## A table of calculated density of states near the Fermi level, net spin moment per atom and work function for films that contain cobalt

We calculated the density of states near the Fermi level, net spin moment per atom and work function of 6 films that contain cobalt with vdW-DF, using SIESTA, and collected the results in the table below. Structural relaxation had been performed beforehand with PBE.

```
crystal            crystal structure                    film  DOS within 0.2 eV of the Fermi level (states/eV per atom)  net moment per atom (μB)  work function (eV)
FeCoNi(001)                     P2/m                   6.1 Å                                                        1.1                     1.726               4.681
MnCo3(110)                      Pmmm                   6.1 Å                                                        1.2                     2.062               4.519
Al3Co5Cu5Sn2(100)                  –  7 Å, Sn at the surface                                                        0.9                     0.140               4.182
Al3In2Co5Cu5(100)                  –  7 Å, In at the surface                                                        0.9                     0.171               4.065
TiCo(110)                  CsCl type                   8.4 Å                                                        0.9                     0.062               3.660
Ti2Al3Co5Cu5(100)                  –  7 Å, Ti at the surface                                                        0.8                     0.130               3.623
```

Crystals with a larger net spin moment per atom mostly showed a larger work function as well. The tendency did not hold for MnCo3(110) compared with FeCoNi(001): with a larger net spin moment per atom (2.062 μB against 1.726 μB), MnCo3(110) had a smaller work function, 4.519 eV against 4.681 eV. The calculations placed MnCo3(110) at the top of the range in net spin moment per atom, with 2.062 μB, and TiCo(110) at the bottom, with 0.062 μB.